## Maximum shift of a host atom, defect formation energy and outward shift of the neighbours for point defects in crystals that contain carbon

Below you will find 13 point defects in crystals that contain carbon. Their maximum shift of a host atom, defect formation energy and outward shift of the neighbours were computed with PET-OMAD-S in UPET.

| crystal | crystal structure | defect | max. shift of a host atom (Å) | defect formation energy (eV) | mean outward shift of neighbours (Å) |
|---|---|---|---|---|---|
| Hf2TiC3 | P-3m1 | Ti vacancy, cell of 23 atoms | 0.081 | 9.382 | 0.08 |
| Zr3NbC4 | R-3m | Zr vacancy (site 1 of 2), cell of 31 atoms | 0.078 | 8.501 | 0.07 |
| TaNbC2 | P4/mmm | Ta vacancy, cell of 31 atoms | 0.053 | 4.533 | 0.01 |
| HfTiCN | P4/mmm | N vacancy, +0.5% biaxial strain in the (001) plane, cell of 31 atoms | 0.078 | 4.050 | 0.06 |
| MoSi4C5 | R3m | C vacancy (site 4 of 5), cell of 39 atoms | 0.098 | 2.913 | 0.09 |
| Ti4C3N | Pm-3m | C-on-N antisite, cell of 32 atoms | 0.006 | 2.310 | 0.00 |
| Si5C | P3m1 | Si vacancy (site 1 of 5), cell of 23 atoms | 0.442 | 2.103 | -0.34 |
| SnGeSiC | P3m1 | Sn-on-Ge antisite, cell of 36 atoms | 0.136 | 0.903 | 0.11 |
| Zr4TiC5 | C2/m | C vacancy (next to 2 Ti and 4 Zr), cell of 29 atoms | 0.169 | 0.800 | 0.11 |
| Ta3NbC4 | Cmmm | C vacancy (next to 1 Nb and 5 Ta), cell of 31 atoms | 0.092 | 0.364 | 0.07 |
| SnC | P6_3mc | C vacancy (site 2 of 2), cell of 31 atoms | 0.031 | 0.021 | -0.01 |
| Zr3CN2 | I4/mmm | N-on-C antisite, cell of 30 atoms | 0.016 | -1.910 | 0.01 |
| Ti2CN | R-3m | N-on-C antisite, cell of 28 atoms | 0.014 | -2.008 | 0.01 |

Sorting by defect formation energy does not bring any clear order into outward shift of the neighbours for this set. The Ti vacancy in Hf2TiC3 comes out on top in defect formation energy, at 9.382 eV, while the N-on-C antisite in Ti2CN sits at the bottom with -2.008 eV. These are neutral defects. Atoms removed or added are exchanged with the pure elements, and the energies refer to that.